A look at volume per atom, formation energy and density in crystals that contain antimony

Here are 11 crystals that contain antimony, each with its volume per atom, formation energy and density. The numbers come from calculations with PBE+D3(BJ), run in the unnamed code.

```
crystal	structure	volume per atom (Å³)	formation energy (eV/atom)	density (g/cm³)
B5Sb3N8	P3m1	11.804	0.1650	4.67
SbAsSe3	Pnma	24.936	-0.1753	5.77
BiSbSe3	Pnma	26.914	-0.3258	7.00
Sb4Te3S3	P2/m	27.536	-0.2008	5.83
Sb4As3Br3	C2/m	27.701	-0.2247	5.70
Sb4Te4SeS	Pm	29.634	-0.1598	6.21
Sb2PI2Cl	Pmc2_1	29.774	-0.3997	5.24
Bi2Sb2Te3Se3	C2/m	29.854	-0.2519	7.13
Sb8Te9	R-3m	31.338	-0.1127	6.62
Bi2Sb4Te9	Cm	32.215	-0.1593	7.06
Bi2Sb4Te9	C2/m	32.217	-0.1603	7.06
```

Look down the table, and a pattern appears. A higher density generally goes with a larger volume per atom. Compare BiSbSe3 with Sb2PI2Cl. The density is 7.00 g/cm³ for BiSbSe3 and 5.24 g/cm³ for Sb2PI2Cl. The volume per atom is 26.914 Å³ for BiSbSe3 and 29.774 Å³ for Sb2PI2Cl. So BiSbSe3 has the higher density but the smaller volume per atom. Every density here comes from one relation. It is the mean atomic mass, in u, over the volume per atom, in Å³. Multiplying by 1.6605 gives g/cm³. Split the table in two. The 6 crystals that contain tellurium average 30.466 Å³ in volume per atom, and the remaining ones average 24.226 Å³. The volume per atom spans a range from 11.804 Å³ for B5Sb3N8 to 32.217 Å³ for Bi2Sb4Te9 (C2/m).